# Densities of states near the Fermi level for a set of crystals of four elements

Here are calculated values for 11 crystals of four elements, covering densities of states near the Fermi level, obtained with LDA using VASP. The geometries used here come from an earlier relaxation with r2SCAN. Unlike the other columns, the mean atomic mass is simply worked out from the formula.

| crystal | structure | DOS within 0.2 eV of the Fermi level (states/eV per atom) | mean atomic mass (u) |
|---|---|---|---|
| Ta2AlCN2 | Pm | 0.350 | 71 |
| Sr2NbPbO6 | P4/mmm | 0.087 | 57 |
| ZrTi3Si3Ge | Pm | 0.393 | 49 |
| ZrNb2MoN4 | P3m1 | 0.324 | 54 |
| ZrHf2TiN2 | Amm2 | 0.468 | 87 |
| Sr2RuSnO6 | I4/m | 0.480 | 49 |
| CoIrSiGe | P2_1 | 0.344 | 88 |
| Ni2Pt2SiGe3 | Pm | 0.318 | 94 |
| HgPb2Te2Se | I4mm | 0.461 | 158 |
| LiMgPdSn | F-43m | 0.273 | 64 |
| ZrNb3Al2C2 | P3m1 | 0.399 | 56 |

The mean atomic mass does not follow the density of states near the Fermi level in any clear way in this set.